### The defect formation energy, maximum shift of a host atom and outward shift of the neighbours of point defects in crystals that contain rhenium

Calculations with PET-MAD-S 1.6 in UPET gave the defect formation energy, maximum shift of a host atom and outward shift of the neighbours of 7 point defects in crystals that contain rhenium. The table below shows the results.

\begin{tabular}{lrrrrr}
\hline
crystal & crystal structure & defect & defect formation energy (eV) & max. shift of a host atom (Å) & mean outward shift of neighbours (Å) \\
\hline
Re & P6\_3/mmc & Re vacancy (site 1 of 2), cell of 35 atoms & 3.4 & 0.024 & 0.0 \\
Re3MoTe4S4 & R3m & Mo-on-Te antisite (next to 3 Re), cell of 24 atoms & 3.3 & 0.053 & 0.0 \\
ZrRe2 & P6\_3/mmc & Re vacancy (site 1 of 2), cell of 35 atoms & 1.9 & 0.105 & 0.0 \\
AlRe2B2 & Cmmm & B vacancy, cell of 24 atoms & -0.9 & 0.122 & -0.1 \\
Ti5Re24 & I-43m & Ti vacancy (next to 15 Re and 1 Ti), cell of 28 atoms & 3.1 & 0.123 & 0.0 \\
Na2Re2AsP & P4mm & P vacancy, +3\% biaxial strain in the (001) plane, cell of 23 atoms & 3.3 & 0.470 & -0.3 \\
Ti4NbIr2Re & R-3m & Ti vacancy (14-fold site), cell of 31 atoms & 0.8 & 2.619 & -0.2 \\
\hline
\end{tabular}

The outward shift of the neighbours and the maximum shift of a host atom tend to move in opposite directions. A larger outward shift of the neighbours usually goes with a smaller maximum shift of a host atom. The Ti vacancy in Ti5Re24 goes against this tendency when set beside the B vacancy in AlRe2B2. Its outward shift of the neighbours is larger (0.0 Å against -0.1 Å). Its maximum shift of a host atom is larger (0.123 Å against 0.122 Å). The smallest maximum shift of a host atom is found for the Re vacancy in Re, with 0.024 Å. The largest is found for the Ti vacancy in Ti4NbIr2Re, with 2.619 Å. The energies refer to neutral defects, with atoms exchanged with the pure elements.